Below are the density, volume per atom and reflectance at 589 nm of 6 crystals of space group P4/mmm. All values were calculated at the rMS-RPBEl level with VASP 6.6.1.

```
crystal	density (g/cm³)	volume per atom (Å³)	reflectance at 589 nm (%)
FeSi2	5.047	12.285	46.5
FeRuSi4	5.582	13.349	43.0
RuSi2	6.096	14.279	36.9
TaFePb2O6	9.455	13.123	25.6
TaAlPb2O6	9.550	12.490	21.6
TaRuPb2O6	9.995	13.165	27.6
```

As a rule, though not without exceptions, a higher density goes together with a lower reflectance at 589 nm in this table. An exception is TaRuPb2O6: its density (9.995 g/cm³) is higher than that of TaFePb2O6 (9.455 g/cm³), yet its reflectance at 589 nm (27.6 %) is higher than that of TaFePb2O6 (25.6 %). TaAlPb2O6 shows the lowest reflectance at 589 nm (21.6 %), and FeSi2 the highest (46.5 %). It should be kept in mind that such calculations do not show whether every one of these crystals can be made. Some are known only as hypothetical structures.